Ionisation energy and band gap for single layers: calculated values

Here we have 9 single layers. Their ionisation energy and band gap were computed with r2SCAN+rVV10, using VASP. For the structures, we relied on a prior relaxation with rev-vdW-DF2.

| crystal | ionisation energy (eV) | band gap (eV) |
|---|---|---|
| WSe2 | 5.3 | 1.742 |
| ZrSn2Se6 | 6.2 | 0.550 |
| WTe2 | 4.8 | 1.211 |
| WS2 | 5.9 | 2.014 |
| Sb2Se3 | 5.4 | 1.028 |
| Ti2Tl2AsPSe10 | 5.9 | 1.149 |
| GeSnPCl | 5.8 | 1.275 |
| PbBi2Te4 | 5.6 | 1.319 |
| BP | 5.3 | 1.107 |

For these crystals, the band gap does not follow the ionisation energy in any consistent way. Looking at the band gap, WS2 sits at the top with 2.014 eV, while ZrSn2Se6 is at the bottom with 0.550 eV. Taking the 3 crystals that contain tungsten on their own gives a mean band gap of 1.656 eV, against 1.071 eV for the others.